Table of change in volume per atom and distance to the site's neighbours for point defects in crystals that contain arsenic

Using CP2K and PBEsol, the change in volume per atom and distance to the site's neighbours were calculated for 9 point defects in crystals that contain arsenic, as listed in the table below.

```
crystal      crystal structure                                                             defect  change in volume (%)  mean distance to neighbours (Å)
Ga3In2As5                  R3m                                         Zn-doped, cell of 30 atoms                 -2.00                           2.4388
Sn4As3                    R-3m                                                            8.33% P                 -0.68                           2.8313
TaNb3Sb2As2               Pmm2                                                            8.33% W                 -0.56                           2.7363
In3SbAsP                    Pm                                                           8.33% Cd                 -0.54                           2.6386
CdSnAs2                  I-42d                                                           12.5% Al                 -0.39                           2.5277
Nb2AsC                P6_3/mmc                                                            12.5% N                 -0.18                           2.2083
In2AsN                     R3m  C-doped, −2% biaxial strain in the (0001) plane, cell of 28 atoms                  0.47                           2.2419
CaCuAs                P6_3/mmc                                         Te-doped, cell of 24 atoms                  2.78                           2.5506
As3P                      R-3m                                         Bi-doped, cell of 32 atoms                  2.94                           2.7795
```

The distance to the site's neighbours ranges from 2.2083 Å for Nb2AsC with 12.5% N up to 2.8313 Å for Sn4As3 with 8.33% P. In this table, the distance to the site's neighbours and the change in volume per atom show no clear relation.